Calculated values of ionisation energy, electron affinity and band gap are given below for 6 films that contain antimony. All were obtained with HSE06@PBE in GPAW. All calculations were performed on structures relaxed with PBE.

| crystal | crystal structure | film | ionisation energy (eV) | electron affinity (eV) | band gap (eV) |
|---|---|---|---|---|---|
| Ga3SbAsP(100) | Imm2 | 8.2 Å | 5.0 | 3.740 | 1.3 |
| K2Pb2SbP(11-20) | P3m1 | 4.4 Å | 3.9 | 2.613 | 1.3 |
| Ge15Sb2N18(0001) | – | 8 Å, Sb at the surface | 5.7 | 4.348 | 1.4 |
| KMgSb(100) | P4/nmm | 14.5 Å | 4.0 | 2.416 | 1.6 |
| BiSb2I2Br(100) | P2_1 | 8.7 Å | 5.8 | 3.985 | 1.8 |
| AlInSbN3(100) | – | 10 Å, Sb at the surface | 5.6 | 2.976 | 2.7 |

- At the ends of the range of the electron affinity stand Ge15Sb2N18(0001) (4.348 eV) and KMgSb(100) (2.416 eV).
- Crystals with a larger electron affinity tend to have a higher ionisation energy as well, though not without exceptions.
- The tendency does not hold for Ga3SbAsP(100) compared with AlInSbN3(100). With electron affinity values of 3.740 eV and 2.976 eV, their ionisation energies are 5.0 eV and 5.6 eV, so the ionisation energy of Ga3SbAsP(100) is lower.